For 6 crystals that contain silver, the maximum zone-centre phonon frequency without LO shift, density of states near the Fermi level, Fermi velocity and density were calculated with r2SCAN, using VASP 6.6.1, and are summarised in the table.

```
crystal     structure  max. phonon at Γ, no LO shift (cm⁻¹)  DOS within 0.2 eV of the Fermi level (states/eV per atom)  mean Fermi velocity (×10⁵ m/s)  density (g/cm³)
AgF         rock salt                                   197                                                        0.5                            1.53             7.08
Zr3Ag      Cu3Au type                                   190                                                        1.3                            2.70             7.44
AgSn        CsCl type                                    74                                                        0.3                           12.81             8.52
InCu2Ag         F-43m                                   172                                                        0.3                           13.40             9.37
AgHgO    half-Heusler                                   154                                                        0.2                            7.15            10.79
Ag3Hg      Cu3Au type                                   140                                                        0.3                           12.39            11.84
```

The density of states near the Fermi level and the density tend to move in opposite directions, a higher density of states near the Fermi level usually being accompanied by a lower density. One departure from this is found for Zr3Ag compared with AgF. The density of states near the Fermi level is higher for Zr3Ag (1.3 states/eV per atom against 0.5 states/eV per atom), but the density is higher (7.44 g/cm³ against 7.08 g/cm³). The density of states near the Fermi level is highest for Zr3Ag, with 1.3 states/eV per atom, and lowest for AgHgO, with 0.2 states/eV per atom.